For 12 films with (110) faces, I ran optB88-vdW calculations in SIESTA and collected the mean nearest-neighbour distance and surface energy in the table below.

```json
[
  {"crystal": "NiPtRu2(110)", "crystal structure": "Pmmm", "film": "8.7 Å", "mean nearest-neighbour distance (Å)": 2.546, "surface energy (J/m²)": 2.276},
  {"crystal": "CoNiCu(110)", "crystal structure": "Imm2", "film": "10.1 Å", "mean nearest-neighbour distance (Å)": 2.445, "surface energy (J/m²)": 2.149},
  {"crystal": "TiMoSi2(110)", "crystal structure": "P2_1/m", "film": "9.2 Å", "mean nearest-neighbour distance (Å)": 2.482, "surface energy (J/m²)": 2.091},
  {"crystal": "ZnCu(110)", "crystal structure": "CsCl type", "film": "6.2 Å", "mean nearest-neighbour distance (Å)": 2.544, "surface energy (J/m²)": 1.630},
  {"crystal": "RhO2(110)", "crystal structure": "rutile", "film": "6.3 Å", "mean nearest-neighbour distance (Å)": 1.963, "surface energy (J/m²)": 1.531},
  {"crystal": "YSb(110)", "crystal structure": "rock salt", "film": "6.5 Å", "mean nearest-neighbour distance (Å)": 3.048, "surface energy (J/m²)": 1.304},
  {"crystal": "Ni3Sn4(110)", "crystal structure": "C2/m", "film": "7.6 Å", "mean nearest-neighbour distance (Å)": 2.569, "surface energy (J/m²)": 1.227},
  {"crystal": "IrTe2(110)", "crystal structure": "C2/m", "film": "9.3 Å", "mean nearest-neighbour distance (Å)": 2.618, "surface energy (J/m²)": 1.116},
  {"crystal": "CdAg2(110)", "crystal structure": "Immm", "film": "9.8 Å", "mean nearest-neighbour distance (Å)": 2.951, "surface energy (J/m²)": 0.922},
  {"crystal": "CdSnP2(110)", "crystal structure": "I-42d", "film": "8.3 Å", "mean nearest-neighbour distance (Å)": 2.556, "surface energy (J/m²)": 0.729},
  {"crystal": "ZrSnS4(110)", "crystal structure": "Imma", "film": "7.7 Å", "mean nearest-neighbour distance (Å)": 2.492, "surface energy (J/m²)": 0.552},
  {"crystal": "LiCl(110)", "crystal structure": "rock salt", "film": "3.6 Å", "mean nearest-neighbour distance (Å)": 2.354, "surface energy (J/m²)": 0.451}
]
```

YSb(110) has the largest mean nearest-neighbour distance in the table at 3.048 Å, and RhO2(110) the smallest mean nearest-neighbour distance at 1.963 Å. There is no clear trend between the mean nearest-neighbour distance and the surface energy here. ZnCu(110) and CdSnP2(110) have nearly the same mean nearest-neighbour distance (2.544 Å and 2.556 Å), but clearly different surface energies: 1.630 J/m² and 0.729 J/m².